Calculated formation energy and mean nearest-neighbour distance are given for 10 crystals of space group I4/mmm, using PBEsol as implemented in VASP 6.6.1.

```
crystal       formation energy (eV/atom)  mean nearest-neighbour distance (Å)
AuSn3                               0.01                                 3.19
TeSe                                0.04                                 2.94
Al3Au                              -0.14                                 2.84
Ti4AlSi3                           -0.58                                 2.72
SiGe2                               0.35                                 2.70
Ba2Cu3As2O2                        -1.10                                 2.34
Hf2TiP2O                           -1.49                                 2.27
Ba2In2O5                           -2.01                                 2.26
Ti2Nb3N5                           -1.51                                 2.13
Mg2CoNi4RhC2                       -0.19                                 2.05
```

In general, formation energy and mean nearest-neighbour distance rise together in this set. An exception is Mg2CoNi4RhC2, whose formation energy of -0.19 eV/atom exceeds that of Hf2TiP2O (-1.49 eV/atom), yet whose mean nearest-neighbour distance (2.05 Å) is smaller than that of Hf2TiP2O (2.27 Å). The largest mean nearest-neighbour distance in the table belongs to AuSn3 (3.19 Å), the smallest to Mg2CoNi4RhC2 (2.05 Å).